Table of shear modulus and longitudinal speed of sound for crystals of space group C2

This table summarises the shear modulus and longitudinal speed of sound of 12 crystals of space group C2. Each value comes from an EAM calculation run in LAMMPS 22 Jul 2025.

```
crystal     shear modulus (GPa)  longitudinal speed of sound (km/s)
W3Mo5                       137                               5.872
CoNiCu                       71                               5.371
Co3NiCu4                     65                               5.058
CoCu                         62                               5.025
FeNi2Pd2Pt                   55                               4.561
CoNi3Pd2                     48                               4.633
Co4Ag                        47                               4.945
AgAu2Pt3                     44                               3.788
Ag3Au2Pt                     37                               3.578
Pd3Pt5Mo4                    33                               3.951
Pd5Pt3Mo4                    30                               3.968
Pd7PtMo4                     25                               3.903
```

At 137 GPa, the shear modulus of W3Mo5 is the highest in the set. At the other end, Pd7PtMo4 has a shear modulus of 25 GPa. There is a broad tendency for a higher longitudinal speed of sound to go with a higher shear modulus. Pd5Pt3Mo4 and AgAu2Pt3 go against this tendency. Pd5Pt3Mo4 has the higher longitudinal speed of sound (3.968 km/s against 3.788 km/s), yet its shear modulus is lower (30 GPa against 44 GPa). The 6 crystals that contain platinum have a mean shear modulus of 37 GPa, compared with 72 GPa for the rest.